### Results for crystals that contain zirconium: densities of states near the Fermi level

We calculate densities of states near the Fermi level for 7 crystals that contain zirconium with PBE, using ABINIT, and list them below. The geometries are those relaxed beforehand with r2SCAN. The atomic mass column needs no calculation. Each value derives from the formula.

```
crystal,structure,DOS within 0.2 eV of the Fermi level (states/eV per atom),mean atomic mass (u)
Zr2Ge2SnC,I-4m2,0.42,76.4
ZrHfTi2N4,P4/mmm,0.41,52.7
ZrNbC2,Pmmn,0.32,52.0
Zr2Ti2NbN5,Immm,0.42,44.1
ZrTi2NbN4,P4/mmm,0.41,42.0
ZrTiC2,Pmmn,0.15,40.8
ZrAlCN,R3m,0.05,36.1
```

The mean density of states near the Fermi level is 0.23 states/eV per atom for the 4 crystals that contain carbon and 0.41 states/eV per atom for all others. Sorting by mean atomic mass roughly sorts by density of states near the Fermi level too: the higher the mean atomic mass, the higher the density of states near the Fermi level, on the whole. Not every pair follows the rule. The mean atomic mass of ZrHfTi2N4 is higher than that of Zr2Ti2NbN5, 52.7 u against 44.1 u, yet its density of states near the Fermi level, 0.41 states/eV per atom, is lower than that of Zr2Ti2NbN5, 0.42 states/eV per atom.